### Calculated formation energy, density and mean nearest-neighbour distance of crystals of space group Pmm2

The following table summarizes the formation energy, density and mean nearest-neighbour distance of 10 crystals of space group Pmm2, as calculated with SIESTA at the vdW-DF-C09 level.

<table>
<tr><th>crystal</th><th>formation energy (eV/atom)</th><th>density (g/cm³)</th><th>mean nearest-neighbour distance (Å)</th></tr>
<tr><td>ZrHfSeO3</td><td>-2.9769</td><td>7.1</td><td>2.1227</td></tr>
<tr><td>NbMo3S8</td><td>-1.3039</td><td>5.0</td><td>2.4169</td></tr>
<tr><td>ReMo3S8</td><td>-1.1113</td><td>5.9</td><td>2.4007</td></tr>
<tr><td>LuYGa2In4</td><td>-0.4505</td><td>8.1</td><td>3.0978</td></tr>
<tr><td>AlBSbN</td><td>-0.0490</td><td>4.5</td><td>1.7844</td></tr>
<tr><td>Cu3Au3Sn2</td><td>0.0019</td><td>12.7</td><td>2.7336</td></tr>
<tr><td>In2NiCuAg4</td><td>0.0422</td><td>9.9</td><td>2.7859</td></tr>
<tr><td>Cu3Ag3Sn2</td><td>0.0579</td><td>9.6</td><td>2.7490</td></tr>
<tr><td>GaBSbN</td><td>0.0917</td><td>5.4</td><td>1.8001</td></tr>
<tr><td>InBSbN</td><td>0.1713</td><td>5.9</td><td>1.8605</td></tr>
</table>

- In most cases, the mean nearest-neighbour distance is larger where the density is higher.
- Contrary to this tendency, Cu3Au3Sn2 has a higher density than LuYGa2In4 (12.7 g/cm³ against 8.1 g/cm³), while its mean nearest-neighbour distance is smaller (2.7336 Å against 3.0978 Å).
- For AlBSbN 1.7844 Å, GaBSbN 1.8001 Å, InBSbN 1.8605 Å, where one element is replaced by the next heavier member of its group, the mean nearest-neighbour distance becomes larger at each step.